### Computed minimum direct gaps of selected crystals of space group R-3

The minimum direct gaps of 10 crystals of space group R-3 were computed with FLEUR MaX-R8.1, using WC, and are shown in the following table. All structures come from a preceding relaxation carried out with PBEsol. Mind that the mean atomic mass is not calculated here. It is fixed by the chemical formula.

| crystal | mean atomic mass (u) | minimum direct gap (eV) |
|---|---|---|
| Ba2TaBiO6 | 76.06 | 2.50 |
| Cu3BiS3 | 70.83 | 0.65 |
| Ba2LaTaO6 | 69.05 | 3.83 |
| HfZnO3 | 58.37 | 4.16 |
| GaInO3 | 46.51 | 1.85 |
| ZnSnO3 | 46.42 | 1.48 |
| BaSnF6 | 46.25 | 5.94 |
| Li8HfO6 | 22.00 | 5.61 |
| Al2O3 | 20.39 | 5.85 |
| Li8ZrO6 | 16.18 | 5.20 |

If one sorts the crystals by minimum direct gap, the mean atomic mass mostly moves the other way: a larger minimum direct gap tends to come with a lower mean atomic mass. Compare Ba2LaTaO6 with ZnSnO3. The minimum direct gap of Ba2LaTaO6 is larger (3.83 eV against 1.48 eV), while its mean atomic mass is higher (69.05 u against 46.42 u), contrary to the tendency.